This table gives the density of states near the Fermi level, volume per atom and density of 9 crystals of space group F-43m. The figures were calculated, using r2SCAN within VASP 6.6.1.

\begin{tabular}{lrrr}
\hline
crystal & DOS within 0.2 eV of the Fermi level (states/eV per atom) & volume per atom (Å³) & density (g/cm³) \\
\hline
Li2HgBi & 0.570 & 22.795 & 7.7 \\
Mg2InPd & 0.233 & 18.217 & 6.1 \\
LiAgAuSn & 0.225 & 17.971 & 9.9 \\
Zn2AuGe & 0.450 & 16.743 & 9.9 \\
NiAg2Sn & 0.405 & 16.545 & 9.9 \\
TaAlAgRu & 0.894 & 15.712 & 11.0 \\
Cu2PdSn & 0.298 & 14.863 & 9.8 \\
Ni2AgSn & 0.580 & 14.644 & 9.8 \\
KSrNbBiO6 & 0.170 & 14.546 & 6.0 \\
\hline
\end{tabular}

The volume per atom ranges from 14.546 Å³ for KSrNbBiO6 up to 22.795 Å³ for Li2HgBi. Knowing the volume per atom of a crystal here tells us little about its density.

To obtain the density, divide the mean atomic mass (in u) by the volume per atom (in Å³) and multiply by 1.6605. The answer is then in g/cm³. With volumes per atom of 18.217 Å³ and 17.971 Å³, Mg2InPd and LiAgAuSn are close in this respect, yet the density is 6.1 g/cm³ for the one and 9.9 g/cm³ for the other.